This table holds calculated values of volume per atom and band gap for 14 crystals of 5 elements. The calculations used r2SCAN and were run in the unnamed plane-wave code.

| crystal | structure | volume per atom (Å³) | band gap (eV) |
|---|---|---|---|
| Ag3TeC3S2N3 | Cm | 24.7 | 2.47 |
| ScAlGa4In2Se12 | P1 | 24.3 | 0.89 |
| Al3GaCd4As4S4 | R3m | 23.9 | 1.56 |
| In4Cu4TeSe3S4 | P1 | 23.5 | 0.00 |
| AlGa3SbAsP2 | Pm | 22.9 | 0.65 |
| BaSrHfPbO6 | F-43m | 14.8 | 3.07 |
| Ti2V2Si4As3P | I4mm | 14.7 | 0.00 |
| Ba4Hf2TiNbO12 | I4/mmm | 14.0 | 0.00 |
| BaSrZrTiO6 | Pmmm | 13.4 | 2.74 |
| BaSr2MgSi2O8 | P-3m1 | 13.1 | 5.76 |
| Ta2AlRuPb4O12 | I4/mmm | 12.6 | 0.15 |
| LaNbAlPbO6 | F-43m | 12.1 | 0.00 |
| ThYNi4B4C2 | Cmmm | 11.1 | 0.00 |
| NbAlSiGeO8 | I-4m2 | 10.1 | 3.79 |

In these data, the volume per atom does not follow the band gap in any clear way. The mean band gap is 3.86 eV for the 3 crystals that contain strontium and 0.86 eV for the remaining ones.